Each row gives volume per atom and effective electron mass for one of 15 crystals that contain gallium. The values come from LDA calculations in VASP 6.6.1.

```
crystal      structure  volume per atom (Å³)  electron mass (mₑ)
Ga3InSe3S         P3m1                  23.9               0.108
Ga4TeSe2S          R3m                  23.9               0.114
ZnAlGaSe4          I-4                  22.9               0.154
AlGa2In3P6          Cm                  22.2               0.117
Ga5As3P2         I-4m2                  21.1               0.067
Ga2Cu2Se3S          C2                  20.1               0.058
GaInS3             R3c                  19.4               0.075
AlGa2InS6           R3                  18.3               0.113
Al2GaInS6           R3                  18.0               0.160
GaInCd3SnO8         Cm                  13.1               0.141
Y2GaInO6            R3                  12.4               0.354
LuGaIn2O6           R3                  11.7               0.257
TaNbGa2O8        I-4m2                  10.8               1.351
AlGa2N3          I-4m2                  10.8               0.233
Y2Al3GaN6         P3m1                  10.3               0.407
```

Crystals with a larger volume per atom mostly have a smaller effective electron mass. Ga4TeSe2S and Ga2Cu2Se3S go against this tendency. Ga4TeSe2S has the larger volume per atom of the two (23.9 Å³ against 20.1 Å³). Yet its effective electron mass is larger: 0.114 mₑ against 0.058 mₑ. ZnAlGaSe4 is another exception. It has the larger volume per atom (22.9 Å³ against 19.4 Å³ for GaInS3), but its effective electron mass is larger: 0.154 mₑ against 0.075 mₑ. For TaNbGa2O8 the effective electron mass is 1.351 mₑ, the largest value here. For Ga2Cu2Se3S it is 0.058 mₑ, the smallest value.